I ran MACE-MPA-0 calculations in MACE 0.3.16 for 14 crystals of space group P3_121 that contain oxygen, and the table gives the resulting mean nearest-neighbour distance, formation energy and density. Unlike the other columns, the mean atomic mass is taken from the formula rather than from any calculation.

| crystal | mean nearest-neighbour distance (Å) | mean atomic mass (u) | formation energy (eV/atom) | density (g/cm³) |
|---|---|---|---|---|
| ZrO2 | 1.980 | 41.1 | -3.2032 | 2.6 |
| GaBiO4 | 1.896 | 57.1 | -1.1891 | 5.8 |
| SrLi2SiO4 | 1.851 | 24.2 | -2.8139 | 3.4 |
| TiO2 | 1.828 | 26.6 | -3.1757 | 2.2 |
| AlBiO4 | 1.827 | 50.0 | -1.6504 | 5.1 |
| AlSbO4 | 1.791 | 35.5 | -2.0460 | 3.7 |
| GaAsO4 | 1.741 | 34.8 | -1.6535 | 3.8 |
| AlAsO4 | 1.716 | 27.7 | -2.1536 | 3.1 |
| SiO2 | 1.626 | 20.0 | -2.9727 | 2.5 |
| AlPO4 | 1.574 | 20.3 | -2.8291 | 2.4 |
| BSbO4 | 1.555 | 32.8 | -1.7773 | 4.5 |
| BPO4 | 1.484 | 17.6 | -2.4465 | 2.9 |
| AlNO4 | 1.449 | 17.5 | -1.1078 | 2.8 |
| CO2 | 1.399 | 14.7 | -0.9052 | 3.3 |

The mean nearest-neighbour distance and the mean atomic mass broadly rise together. Crystals with a larger mean nearest-neighbour distance mostly also have a higher mean atomic mass. Compare SrLi2SiO4 with GaAsO4. The mean nearest-neighbour distance is 1.851 Å for SrLi2SiO4 and 1.741 Å for GaAsO4, so it is larger for SrLi2SiO4, yet the mean atomic mass of SrLi2SiO4, 24.2 u, is lower than the 34.8 u of GaAsO4. The largest mean nearest-neighbour distance in the table belongs to ZrO2 (1.980 Å), and the smallest to CO2 (1.399 Å). Along AlNO4 1.449 Å, AlPO4 1.574 Å, AlAsO4 1.716 Å, AlSbO4 1.791 Å, AlBiO4 1.827 Å, where a single element moves down its group, each step gives a larger mean nearest-neighbour distance. TiO2 and AlBiO4 are practically equal in mean nearest-neighbour distance (1.828 Å, 1.827 Å) yet differ clearly in mean atomic mass (26.6 u, 50.0 u).